Crystals of space group P1: band gaps

The following table contains calculated values of band gaps for 10 crystals of space group P1. The calculations were carried out in VASP with PBE+D3(BJ). Unlike the other values, the mean atomic mass is not a calculated result. It is taken from the formula.

```
crystal  band gap (eV)  mean atomic mass (u)
H15C2N3           3.91                   4.1
Mg12Cu            0.00                  27.3
MoSe2             0.76                  84.6
Al                0.00                  27.0
Al32Cu            0.00                  28.1
WSe2              1.36                 113.9
SiC               0.00                  20.0
Zr12C             0.00                  85.1
H3CCl             5.33                  10.1
As3P13            0.06                  39.2
```

A mean band gap of 2.31 eV is found for the 4 crystals that contain carbon, and one of 0.36 eV for all the others. In this table, band gap and mean atomic mass are not related in any clear way.

With PBE+D3(BJ), band gaps usually come out smaller than those found by measurement.